Results for crystals that contain oxygen: density and mean nearest-neighbour distance

For 17 crystals that contain oxygen, density and mean nearest-neighbour distance were calculated with PET-OMat-S in UPET. The table sums up what came out. Keep in mind that the mean atomic mass is taken from the formula rather than calculated.

| crystal | mean atomic mass (u) | density (g/cm³) | mean nearest-neighbour distance (Å) |
|---|---|---|---|
| VPO4 (Cmcm) | 24.3 | 3.57 | 1.6167 |
| NbVZnCdO7 (P1) | 39.4 | 4.42 | 1.8497 |
| TiVO4 (Pnc2) | 27.1 | 4.35 | 1.8992 |
| WO3 (P4/nmm) | 58.0 | 6.71 | 1.9197 |
| MnRu3O8 (C2/m) | 40.5 | 6.30 | 1.9387 |
| Ti3VO8 (P-4m2) | 26.9 | 3.82 | 1.9465 |
| WPbO4 (P2_1/c) | 75.8 | 7.89 | 1.9795 |
| Zr2HfTiO8 (I-4) | 44.7 | 6.61 | 1.9845 |
| AlAgO2 (P6_3/mmc) | 41.7 | 6.10 | 1.9850 |
| TaFeO4 (Cmmm) | 50.1 | 7.23 | 2.0004 |
| BaHfCr2O7 (Imma) | 48.3 | 6.42 | 2.0095 |
| YCoO3 (cubic perovskite) | 39.2 | 6.30 | 2.0161 |
| Ca2VMnO6 (P4/mmm) | 28.2 | 4.16 | 2.0452 |
| MnFeBi2O6 (R3) | 62.5 | 8.06 | 2.0786 |
| SrTi2GeO6 (P4/mmm) | 35.2 | 4.87 | 2.1126 |
| Ba2NbAlO6 (Pmm2) | 49.1 | 6.11 | 2.1625 |
| BaCaSn2O6 (P4/mmm) | 51.1 | 6.03 | 2.2301 |

MnFeBi2O6 comes out on top for density with 8.06 g/cm³, while VPO4 sits at the bottom with 3.57 g/cm³. In most cases a higher mean atomic mass goes along with a higher density. BaCaSn2O6 goes against this: its mean atomic mass is higher than that of Zr2HfTiO8 (51.1 u against 44.7 u), yet its density is lower (6.03 g/cm³ against 6.61 g/cm³). Even with heavier atoms, BaCaSn2O6 comes out less dense than Zr2HfTiO8. That is down to volume per atom: 14.06 Å³ for BaCaSn2O6 versus 11.23 Å³ for Zr2HfTiO8.